**Calculated elastic constant C13 and lattice parameter a of crystals of space group P3m1 that contain bismuth**

For 10 crystals of space group P3m1 that contain bismuth, the elastic constant C13 and lattice parameter a were calculated with MACE-MPA-0 using MACE 0.3.16, and the results are collected below.

<table>
<tr><th>crystal</th><th>C13 (GPa)</th><th>a (Å)</th></tr>
<tr><td>YGaBi2</td><td>24.8</td><td>4.609</td></tr>
<tr><td>Al8Bi3Sb3P2</td><td>40.6</td><td>4.289</td></tr>
<tr><td>InCuSnBi</td><td>34.1</td><td>4.496</td></tr>
<tr><td>AlIn2Bi3</td><td>23.6</td><td>4.724</td></tr>
<tr><td>AlGaBi2</td><td>30.2</td><td>4.540</td></tr>
<tr><td>LuBiO3</td><td>106.7</td><td>3.684</td></tr>
<tr><td>Ga2BiAs</td><td>28.1</td><td>4.283</td></tr>
<tr><td>GaInBi2</td><td>23.6</td><td>4.645</td></tr>
<tr><td>CuAg2Bi</td><td>57.2</td><td>3.285</td></tr>
<tr><td>AlInBiP</td><td>47.3</td><td>4.145</td></tr>
</table>

Crystals with a larger lattice parameter a tend to have a lower elastic constant C13. Compared with Ga2BiAs, InCuSnBi has a larger lattice parameter a (4.496 Å versus 4.283 Å) and yet a higher elastic constant C13 (34.1 GPa versus 28.1 GPa).

The 4 crystals that contain gallium have a mean lattice parameter a of 4.519 Å, the others one of 4.104 Å. AlIn2Bi3 has the largest lattice parameter a (4.724 Å) and CuAg2Bi the smallest lattice parameter a (3.285 Å).